**Results for rhenium-doped crystals: distance to the site's neighbours and substitution energy**

For 17 rhenium-doped crystals I computed the distance to the site's neighbours and substitution energy with PBEsol in the unnamed code. The table gives the results.

| crystal | crystal structure | defect | mean distance to neighbours (Å) | substitution energy (eV) |
|---|---|---|---|---|
| SiO2 | P4_2/mnm | Re-doped, cell of 48 atoms | 1.9433 | 6.471 |
| SrTiO3 | I4/mcm | Re-doped, cell of 40 atoms | 1.9546 | 5.409 |
| TaInO4 | P2/c | Re-doped, cell of 24 atoms | 1.9659 | 5.718 |
| ScTaO4 | P2/c | Re-doped, cell of 24 atoms | 1.9683 | 5.813 |
| ZrO2 | P4_2/nmc | Re-doped, cell of 48 atoms | 1.9927 | 8.267 |
| GaN | wurtzite | Re-doped, cell of 36 atoms | 2.0061 | 5.226 |
| GaP | zinc blende | Re-doped, cell of 32 atoms | 2.2763 | 2.452 |
| Rb3Cr2Cl9 | P6_3/mmc | Re-doped, cell of 28 atoms | 2.3710 | 3.015 |
| InAs | zinc blende | Re-doped, cell of 32 atoms | 2.3830 | 2.997 |
| SnS2 | Fd-3m | Re-doped, cell of 24 atoms | 2.3858 | 0.811 |
| Co | hcp | Re-doped, cell of 36 atoms | 2.4773 | 0.345 |
| CrSi2 | I4/mmm | Re-doped, cell of 27 atoms | 2.5357 | 0.230 |
| ZnTe | zinc blende | Re-doped, cell of 32 atoms | 2.5677 | 4.690 |
| PtSi | Pnma | Re-doped, cell of 32 atoms | 2.6394 | 0.691 |
| ZrHfWMo3 | R3m | Re-doped, cell of 24 atoms | 2.6531 | -0.460 |
| Nb3Mo13 | Pm-3m | Re-doped, cell of 32 atoms | 2.7176 | -0.026 |
| Ta | bcc | Re-doped, cell of 32 atoms | 2.7773 | -0.892 |

As a tendency, the crystals whose distance to the site's neighbours is larger have a lower substitution energy. Compared with Re-doped SrTiO3, Re-doped ZrO2 has a larger distance to the site's neighbours (1.9927 Å against 1.9546 Å) and still a substitution energy that is higher (8.267 eV against 5.409 eV). The 5 crystals that contain oxygen have a mean distance to the site's neighbours of 1.9650 Å, the others one of 2.4825 Å. For Re-doped CrSi2 the distance to the site's neighbours is 2.5357 Å and the substitution energy 0.230 eV. For Re-doped ZnTe the distance to the site's neighbours is similar at 2.5677 Å, but the substitution energy is clearly different at 4.690 eV. The distance to the site's neighbours ranges from 1.9433 Å for Re-doped SiO2 to 2.7773 Å for Re-doped Ta.

Each defect is neutral, and its energy assumes that atoms are exchanged with the pure elements.